Crystals that contain nickel: maximum atomic spin moment, density of states near the Fermi level and degree of spin polarisation near the Fermi level

Values of maximum atomic spin moment, density of states near the Fermi level and degree of spin polarisation near the Fermi level for 8 crystals that contain nickel. They were calculated in SIESTA with vdW-DF-C09. Before these calculations, all structures had been relaxed with PBE.

```
crystal,structure,max. spin moment of an atom (μB),DOS within 0.2 eV of the Fermi level (states/eV per atom),degree of spin polarisation (%)
FeNi,WC type,2.5,0.88,53.56
Fe5Co2Ni2Pd,P4/mmm,2.9,1.15,74.26
FeNi,P4/mmm,2.6,0.64,44.55
FeNi3,Cu3Au type,2.8,0.75,59.45
FeNi,C2/m,2.6,0.88,61.68
La2Ga4FeNi,Amm2,2.0,0.75,9.97
Fe2Co2Ni,C2/m,2.6,0.96,61.26
FeNiAu2,P4/mmm,3.1,1.35,75.44
```

A higher density of states near the Fermi level mostly goes with a higher degree of spin polarisation near the Fermi level in this table. Compare FeNi (WC type) with FeNi3. FeNi (WC type) has the higher density of states near the Fermi level (0.88 states/eV per atom against 0.75 states/eV per atom), but its degree of spin polarisation near the Fermi level is lower (53.56 % against 59.45 %). Degree of spin polarisation near the Fermi level ranges from 9.97 % for La2Ga4FeNi to 75.44 % for FeNiAu2.